This table contains calculated band gaps for 11 crystals of four elements. Method: r2SCAN. Program: Quantum ESPRESSO 7.5. Lattice parameters and atomic positions come from an earlier relaxation with PBE. The mean atomic mass derives from the composition alone and was not part of the calculations.

| crystal | structure | mean atomic mass (u) | band gap (eV) |
|---|---|---|---|
| RbKIBr | P4/mmm | 83 | 4.52 |
| Ba2LaTaO6 | R-3 | 69 | 3.90 |
| Cs2LiLaI6 | Fm-3m | 117 | 3.69 |
| Li2ZrNiO4 | C2/m | 28 | 2.45 |
| Ba2SrTi3O9 | P4mm | 43 | 2.32 |
| HfTiSi2C4 | P3m1 | 41 | 1.26 |
| YScAlN3 | Pmmm | 34 | 0.97 |
| TiTaNbCo9 | P4mm | 71 | 0.00 |
| Cu6PdRhN2 | P4/mmm | 62 | 0.00 |
| Ni2PtRuSi4 | Pm | 66 | 0.00 |
| CoPtW2P2 | Pmn2_1 | 114 | 0.00 |

No clear relation between mean atomic mass and band gap is seen in this table. The calculations say nothing about whether all of these crystals can be prepared. Some are purely hypothetical.